Data set of films with (100) faces that contain arsenic with work function and net spin moment per atom

In this table, 6 films with (100) faces that contain arsenic appear with their work function and net spin moment per atom. None of the numbers were measured. All were calculated with PBE in GPAW. Before these calculations, the crystal structures had been relaxed with PBEsol.

| crystal | crystal structure | film | work function (eV) | net moment per atom (μB) |
|---|---|---|---|---|
| MnAs(100) | Pnma | 10.8 Å | 4.758 | 1.225 |
| Fe2As(100) | P4/nmm | 8.9 Å | 4.572 | 1.301 |
| Mn3CuAs2(100) | – | 7 Å, Cu at the surface | 4.341 | 1.313 |
| MnCuAs(100) | P4/nmm | 8.9 Å | 4.319 | 1.050 |
| Mn3FeAs2(100) | – | 7 Å, Fe at the surface | 4.255 | 1.672 |
| Mn2As(100) | – | 7 Å, Mn at the surface | 4.067 | 1.720 |

Crystals with a larger net spin moment per atom mostly have a smaller work function, though not every pair follows this. One exception is Fe2As(100): its net spin moment per atom is larger than that of MnCuAs(100) (1.301 μB against 1.050 μB), yet its work function is larger, at 4.572 eV against 4.319 eV.